Here are 14 crystals of three elements, each with its volume per atom and density of states near the Fermi level. The numbers come from calculations with PBEsol, run in VASP.

```
crystal	volume per atom (Å³)	DOS within 0.2 eV of the Fermi level (states/eV per atom)
TaNb2Ru3 (P4/mmm)	15.507	1.0
K2TaCl6 (Fm-3m)	26.014	0.8
Cu3AsP (P-6m2)	16.792	0.7
CoNiS3 (R-3)	13.875	0.7
TaSi2Ge3 (P3m1)	22.344	0.6
ZrGa2Fe2 (I4/mmm)	14.751	0.6
CaAlCd (P-62m)	23.503	0.6
VGeO4 (Cmmm)	9.604	0.5
Mg3V2As3 (R32)	16.846	0.4
Al3NiRh (P3m1)	14.421	0.4
MnMoS3 (P2_1/m)	16.844	0.4
Al5Co2Cu (Pm)	12.960	0.4
Cd6Sb3As (R-3m)	28.744	0.3
Ru5Si3Ge2 (P2/m)	12.820	0.2
```

The volume per atom and the density of states near the Fermi level do not follow each other in any obvious way.